### Computed volume per atom and minimum direct gap of selected crystals that contain germanium

This table lists the volume per atom and minimum direct gap of 10 crystals that contain germanium, calculated with revTPSS in VASP.

```
crystal	volume per atom (Å³)	minimum direct gap (eV)
SiGe4 (I-4m2)	22.5	0.324
SiGe3 (R3m)	22.3	0.420
Sc2HfGeO7 (Cm)	13.8	4.640
MgGeN2 (P2_1/c)	12.3	2.478
Mg4Si2GeSnN8 (P1)	11.9	2.859
Ge3N4 (I-43d)	11.6	1.610
ZrHfGe2O8 (I-4)	10.6	4.111
HfGeO4 (R-3m)	10.0	2.142
GeO2 (P4_2/mnm)	9.3	1.874
SiGe3O8 (P2/m)	9.2	2.027
```

These data do not suggest a clear dependence of the volume per atom on the minimum direct gap.

Calculations of this kind do not show whether all of these crystals can be made. Some of them exist only on paper.